# The minimum optical phonon frequency and density of crystals of space group Amm2 that contain oxygen

We calculated the minimum optical phonon frequency and density of 9 crystals of space group Amm2 that contain oxygen. The calculations used MACE-MPA-0 and were run in MACE.

| crystal | min. optical phonon at Γ (cm⁻¹) | density (g/cm³) |
|---|---|---|
| Sr2TiPbO6 | 55.82 | 6.034 |
| RbLaZr2O6 | -36.26 | 5.596 |
| BaCaZr2O6 | -93.07 | 5.016 |
| Sr2HfPbO6 | 30.40 | 7.247 |
| Sr2ZrPbO6 | -31.11 | 6.123 |
| HfGeO3 | -239.27 | 6.975 |
| SrCaHf2O6 | -81.31 | 6.806 |
| Ba3SrHf2O8 | -79.28 | 6.950 |
| SnPbO3 | -59.22 | 8.662 |

The density is highest for SnPbO3 (8.662 g/cm³) and lowest for BaCaZr2O6 (5.016 g/cm³). In this table, the minimum optical phonon frequency and the density show no clear relation. Down the group, the density rises without a break: Sr2TiPbO6 6.034 g/cm³, Sr2ZrPbO6 6.123 g/cm³, Sr2HfPbO6 7.247 g/cm³.

In the table of phonon frequencies, a negative value stands for an imaginary frequency. An imaginary frequency means that the structure is not stable in this form.